### Results for films with (100) faces: density of states near the Fermi level and work function

The table lists the density of states near the Fermi level and work function of 18 films with (100) faces, calculated with HSE06 in the unnamed plane-wave code. All structures had been relaxed with PBEsol prior to these calculations.

| crystal | crystal structure | film | DOS within 0.2 eV of the Fermi level (states/eV per atom) | work function (eV) |
|---|---|---|---|---|
| Nb2Te3(100) | C2/m | 6.2 Å | 0.311 | 4.726 |
| Hf5Si2Ge3Te5(100) | – | 10 Å, Si at the surface | 0.233 | 4.520 |
| Zr3Co2PtB3C3(100) | – | 10 Å, Pt at the surface | 0.255 | 4.487 |
| HfGeTe(100) | – | 10 Å, Ge at the surface | 0.215 | 4.480 |
| YCuAgSi2(100) | – | 8 Å, Ag at the surface | 0.311 | 4.350 |
| Hf2Ge2SbP(100) | – | 8 Å, P at the surface | 0.447 | 4.302 |
| Ca5Zn4Co6Si10(100) | – | 10 Å, Zn at the surface | 0.379 | 4.298 |
| Hf2Ge2SbAs(100) | – | 8 Å, As at the surface | 0.397 | 4.233 |
| InAu3BiSb(100) | P2_1/m | 14.8 Å | 0.340 | 4.175 |
| Ta3WMo(100) | – | 7 Å, Mo at the surface | 0.640 | 4.134 |
| Ta4W(100) | – | 7 Å, Ta at the surface | 0.651 | 4.080 |
| CaCo2Si2(100) | – | 10 Å, Co at the surface | 0.332 | 4.044 |
| Hf2TaSi2(100) | – | 14 Å, Hf at the surface | 0.492 | 3.974 |
| Hf2In5(100) | – | 10 Å, In at the surface | 0.556 | 3.806 |
| Ta8Pd(100) | – | 10 Å, Ta at the surface | 0.713 | 3.769 |
| ZrHf3Ta2Si4(100) | – | 14 Å, Zr at the surface | 0.528 | 3.736 |
| BaCo2Ge2(100) | I4/mmm | 9.9 Å | 0.477 | 3.617 |
| La5As4P(100) | Immm | 6.5 Å | 0.357 | 3.419 |

Among these crystals, the density of states near the Fermi level of Ta8Pd(100) is highest, at 0.713 states/eV per atom. That of HfGeTe(100) is lowest, at 0.215 states/eV per atom. In most cases, the density of states near the Fermi level is lower where the work function is larger. Ta3WMo(100) departs from this trend: its work function of 4.134 eV exceeds the 3.419 eV of La5As4P(100), yet its density of states near the Fermi level of 0.640 states/eV per atom is higher than the 0.357 states/eV per atom of La5As4P(100). A nearly equal work function does not imply a similar density of states near the Fermi level: Ta4W(100) and CaCo2Si2(100) show 4.080 eV and 4.044 eV, but 0.651 states/eV per atom and 0.332 states/eV per atom.